## Electronic permittivity, transverse speed of sound, effective hole mass and static permittivity across crystals of four elements

Tabulated are calculated electronic permittivity, transverse speed of sound, effective hole mass and static permittivity (LDA, the unnamed code) for 8 crystals of four elements.

```
crystal    structure  electronic relative permittivity  transverse speed of sound (km/s)  hole mass (mₑ)  static relative permittivity
Mg2HgSeS2         Cm                              5.79                              1.92           0.422                          9.56
Sc3GaInN5        R3m                              9.36                              4.44           0.595                         43.63
Li3PSe3S          Cm                              5.38                              1.77           0.913                          7.87
Zn4TeSe2S      I-42m                              7.69                              2.39           0.255                         10.35
CaBiAsO6        P312                              4.36                              2.97           3.448                         11.74
Li3PSe2S2       Fmm2                              5.04                              1.95           0.953                          7.53
Y2ScInN4        R-3m                              9.86                              4.23           0.551                         51.06
ThHfSi2O8      I-4m2                              3.90                              3.38           1.192                         12.69
```

Where the static permittivity is higher, the transverse speed of sound is usually higher too. Counter to this, the transverse speed of sound of Mg2HgSeS2 (1.92 km/s) is lower than that of Li3PSe2S2 (1.95 km/s), although Mg2HgSeS2 has the higher static permittivity (9.56 against 7.53). The transverse speed of sound ranges from 1.77 km/s for Li3PSe3S to 4.44 km/s for Sc3GaInN5. A mean transverse speed of sound of 2.01 km/s holds for the 4 crystals that contain selenium, compared with 3.76 km/s for the others.